### Density, volume per atom and Fermi velocity for a set of crystals of three elements

Using GPAW with LDA, we calculated the density, volume per atom and Fermi velocity of 11 crystals of three elements. The results are tabulated here.

```
crystal,structure,density (g/cm³),volume per atom (Å³),mean Fermi velocity (×10⁵ m/s)
TaVF,Cm,10.760,12.907,3.7
Cu2NF,P-4m2,6.067,10.955,3.7
TiMoGe2,P-6m2,7.908,15.175,3.8
HfTeSe,P3m1,8.409,25.347,4.7
Al2NiRu,P4/mmm,7.260,12.222,5.5
ScInAg2,Heusler,8.709,17.900,6.3
BSbP2,P-4m2,4.665,17.309,7.9
ZnCu2Ge,Heusler,8.606,12.788,8.7
Cu2AgSn,P-6m2,9.389,15.638,8.7
LiAg2Ge,Heusler,8.132,15.075,10.6
Li2AuBi,Heusler,10.272,16.966,10.9
```

We find the lowest density for BSbP2, 4.665 g/cm³, and the highest for TaVF, 10.760 g/cm³. No clear relation between density and Fermi velocity is apparent in this table.